We calculate the ionisation energy, band gap and electron affinity of 9 sheets that contain germanium with HSE06@PBE, running GPAW 26.7.0, and collect the results in this table. A prior relaxation with r2SCAN+rVV10 provides the crystal structures for these calculations.

```
crystal             form  ionisation energy (eV)  band gap (eV)  electron affinity (eV)
GeSnS3      single layer                    6.09          2.691                     3.4
GeO             5 layers                    5.28          1.686                     3.6
GeSnSeS         2 layers                    5.01          1.314                     3.7
GeBiSbTe4   single layer                    5.17          1.211                     4.0
Ge2TeSe         2 layers                    4.47          1.192                     3.3
GeSnBi4Te8  single layer                    5.08          1.012                     4.1
Ge2Sb2S5        2 layers                    5.54          0.811                     4.7
GeSnSb4Te8      2 layers                    4.72          0.681                     4.0
Ge2Sb2Se5       2 layers                    5.10          0.547                     4.6
```

Crystals with a larger band gap mostly have a smaller electron affinity. Compare GeO with Ge2TeSe: GeO has a larger band gap (1.686 eV against 1.192 eV), and still its electron affinity is larger (3.6 eV against 3.3 eV). Averaged over the 4 crystals that contain antimony, the band gap comes to 0.812 eV. The other crystals give a mean of 1.579 eV.